**Computed band gaps for crystals that contain sulfur**

For 9 crystals that contain sulfur, the table gives the band gaps obtained from r2SCAN+rVV10 calculations in the unnamed code. Before these calculations, all structures were relaxed with HSE06. The mean atomic mass is not a calculated result but follows from the formula.

```
crystal              band gap (eV)  mean atomic mass (u)
GaCdAsS (R3m)                 0.93                    72
AlGa3Cd4As4S4 (R3m)           1.13                    70
AlGaCd2As2S2 (Pm)             1.31                    67
Al3GaCd4As4S4 (R3m)           1.49                    64
AlCdAsS (R3m)                 1.68                    62
Y4Cu4Se3SO4 (I4mm)            1.73                    59
Y2Cu2SeSO2 (Imma)             1.77                    56
Y4Cu4SeS3O4 (I4mm)            1.82                    53
YCuSO (P4/nmm)                1.87                    50
```

The order by band gap is the exact reverse of the order by mean atomic mass, without exception.